Films that contain arsenic: ionisation energy, band gap and electron affinity

The 9 films that contain arsenic in the table below are compared by their ionisation energy, band gap and electron affinity. Every entry is a calculated value, obtained with PBEsol as implemented in VASP. The atomic positions and cell shapes come from a prior relaxation at the PBE level.

| crystal | crystal structure | film | ionisation energy (eV) | band gap (eV) | electron affinity (eV) |
|---|---|---|---|---|---|
| ZnSnAsP(11-20) | R3m | 8.3 Å | 4.9 | 0.3 | 4.60 |
| Al2Ga2SbAs3(11-20) | R3m | 10.4 Å | 4.9 | 0.6 | 4.35 |
| Al3AsN2(100) | Imm2 | 4.9 Å | 5.1 | 0.9 | 4.20 |
| GaIn2SbAs2(010) | Imm2 | 13.1 Å | 4.6 | 0.4 | 4.18 |
| Al3Ga2As5(11-20) | R3m | 8.1 Å | 5.2 | 1.0 | 4.18 |
| In5AsP4(11-20) | R3m | 8.5 Å | 5.2 | 1.1 | 4.10 |
| Ga3SbAs2(11-20) | P3m1 | 8.4 Å | 4.8 | 0.8 | 4.00 |
| AlGa2SbAs2(100) | I-4m2 | 4.2 Å | 5.0 | 1.0 | 4.00 |
| Li3As(11-20) | P6/mmm | 9.0 Å | 4.1 | 1.1 | 2.98 |

The table points to an inverse tendency: the band gap mostly declines as the electron affinity grows. The trend fails for Al3Ga2As5(11-20) against Ga3SbAs2(11-20): Al3Ga2As5(11-20) leads in electron affinity (4.18 eV against 4.00 eV), but its band gap is larger (1.0 eV against 0.8 eV). Al3AsN2(100) and GaIn2SbAs2(010) have nearly the same electron affinity, 4.20 eV and 4.18 eV, but clearly different band gaps: 0.9 eV and 0.4 eV.